## Computed values of mean nearest-neighbour distance and density: crystals of space group Amm2

This table contains calculated mean nearest-neighbour distance and density for 11 crystals of space group Amm2. Method: PBE+D3(BJ). Program: VASP.

<table>
<tr><th>crystal</th><th>mean nearest-neighbour distance (Å)</th><th>density (g/cm³)</th></tr>
<tr><td>GaIn3P4</td><td>2.46</td><td>4.62</td></tr>
<tr><td>Mn4TeSe3</td><td>2.38</td><td>6.42</td></tr>
<tr><td>Ru2BrCl5</td><td>2.37</td><td>4.13</td></tr>
<tr><td>Al3In3P2N4</td><td>2.10</td><td>4.66</td></tr>
<tr><td>AlB2As3</td><td>2.06</td><td>3.81</td></tr>
<tr><td>AlB2P3</td><td>1.97</td><td>2.21</td></tr>
<tr><td>Zn5CdO6</td><td>1.90</td><td>5.16</td></tr>
<tr><td>Li3AgO8</td><td>1.80</td><td>3.16</td></tr>
<tr><td>In2B4P3N3</td><td>1.70</td><td>3.73</td></tr>
<tr><td>AlB2N3</td><td>1.55</td><td>2.31</td></tr>
<tr><td>AlB7N8</td><td>1.46</td><td>2.33</td></tr>
</table>

The largest mean nearest-neighbour distance in the table belongs to GaIn3P4 (2.46 Å), the smallest mean nearest-neighbour distance to AlB7N8 (1.46 Å). A larger mean nearest-neighbour distance mostly goes with a higher density in this set. Against the trend, Ru2BrCl5, although its mean nearest-neighbour distance (2.37 Å) is larger than that of Zn5CdO6 (1.90 Å), has a density of 4.13 g/cm³, which is lower than the 5.16 g/cm³ of Zn5CdO6. Likewise, AlB2P3 has a larger mean nearest-neighbour distance than In2B4P3N3 (1.97 Å and 1.70 Å), but a lower density (2.21 g/cm³ and 3.73 g/cm³).